The lattice parameter a and density in this table rest on calculations with LDA in SIESTA and cover 13 crystals of space group R-3 that contain selenium. The volumes that LDA gives usually fall slightly below the measured ones, so the densities come out slightly high.

```
crystal	a (Å)	density (g/cm³)
Ir3RuSe8	8.4757	10.12
IrRu3Se8	8.4127	8.91
MgSnSe3	6.8249	5.20
MoSn2Se6	6.7085	6.31
MgHfSe3	6.6312	6.35
TiSn2Se6	6.5987	5.96
MgTiSe3	6.4651	4.79
AlGaSe3	6.4200	5.39
MgSiSe3	6.3869	4.59
Zr2TiSe6	6.3069	5.75
Ni2PtSe6	6.2575	7.92
TiNb2Se6	5.9604	6.35
TiW2Se6	5.7922	8.33
```

At 8.4757 Å, the lattice parameter a of Ir3RuSe8 is the largest in the table. The smallest lattice parameter a belongs to TiW2Se6, with 5.7922 Å. No clear pattern connects the densities in this table with the lattice parameters a. The 5 crystals that contain titanium have a mean lattice parameter a of 6.2247 Å, the others a mean of 7.0147 Å.